Values of maximum zone-centre phonon frequency without LO shift, shear modulus and elastic constant C13 in crystals of space group P3m1

The maximum zone-centre phonon frequency without LO shift, shear modulus and elastic constant C13 of 8 crystals of space group P3m1 are given in the table. All of them were obtained from calculations with PET-OMAD-S in UPET 0.3.1.

| crystal | max. phonon at Γ, no LO shift (cm⁻¹) | shear modulus (GPa) | C13 (GPa) |
|---|---|---|---|
| Zn3Hg3Se5S | 308.2 | 18.8 | 40.2 |
| Pb3TeSeS | 175.8 | 23.1 | 40.1 |
| AlGaInSb3 | 308.5 | 23.2 | 26.0 |
| NbSiGeC | 636.3 | 50.0 | 46.5 |
| ScAl2In3N6 | 754.7 | 59.2 | 102.4 |
| AlGa2In3N6 | 730.8 | 68.0 | 91.6 |
| NbMo2CN2 | 679.7 | 168.2 | 198.5 |
| TaV2RuCN3 | 702.5 | 181.9 | 187.5 |

On the whole, the elastic constant C13 goes up with the shear modulus: where the shear modulus is higher, the elastic constant C13 is mostly higher too. The tendency does not hold for AlGaInSb3 and Zn3Hg3Se5S. Although AlGaInSb3 has a higher shear modulus (23.2 GPa against 18.8 GPa), its elastic constant C13 (26.0 GPa) is lower than that of Zn3Hg3Se5S (40.2 GPa).